Here we list mean nearest-neighbour distance, maximum zone-centre phonon frequency without LO shift and minimum optical phonon frequency for 15 crystals that contain vanadium. The calculations used MACE-MPA-0 and were run in MACE 0.3.16.

| crystal | structure | mean nearest-neighbour distance (Å) | max. phonon at Γ, no LO shift (cm⁻¹) | min. optical phonon at Γ (cm⁻¹) |
|---|---|---|---|---|
| Zr2HfVO8 | C222 | 2.0224 | 732 | -62.92 |
| HfTi2VO8 | Imm2 | 1.9262 | 754 | -98.52 |
| VPbO2 | R-3m | 2.1694 | 404 | -29.89 |
| TaVO4 | Pmn2_1 | 1.9257 | 781 | 56.89 |
| TaVMo | P3m1 | 2.7057 | 229 | 150.78 |
| V3Co | Pm-3n | 2.3807 | 177 | 73.37 |
| VCo4Si10 | I4/mmm | 2.3310 | 377 | 96.82 |
| TiVO4 | Pnc2 | 1.8774 | 715 | -145.22 |
| TaNbVN3 | Pm | 2.1495 | 567 | 102.29 |
| Zr4HfVN6 | Pm | 2.2208 | 509 | 81.31 |
| VCr3Si4 | R3 | 2.3500 | 423 | 138.67 |
| V13Cu3 | P4/mmm | 2.5534 | 241 | 51.04 |
| TiVMoN3 | P3m1 | 2.1011 | 482 | 63.55 |
| V3WSi8 | Immm | 2.5384 | 378 | 138.46 |
| Zr2TiVSi4 | Pmm2 | 2.5876 | 361 | 60.33 |

The table shows a trend. Where the mean nearest-neighbour distance is larger, the maximum zone-centre phonon frequency without LO shift is mostly lower. One exception is Zr2TiVSi4. It has a larger mean nearest-neighbour distance than V3Co (2.5876 Å against 2.3807 Å), but its maximum zone-centre phonon frequency without LO shift is higher (361 cm⁻¹ against 177 cm⁻¹). V3Co and VCr3Si4 have nearly the same mean nearest-neighbour distance (2.3807 Å and 2.3500 Å). Their maximum zone-centre phonon frequency without LO shift differs clearly: 177 cm⁻¹ against 423 cm⁻¹. Among these crystals, the mean nearest-neighbour distance of TaVMo is largest, at 2.7057 Å. The mean nearest-neighbour distance of TiVO4 is smallest, at 1.8774 Å.

In the phonon table, imaginary frequencies have a minus sign. Any structure with such a frequency is not stable in this form. The calculations cannot tell whether each crystal can be made. Some of them are known only from calculations.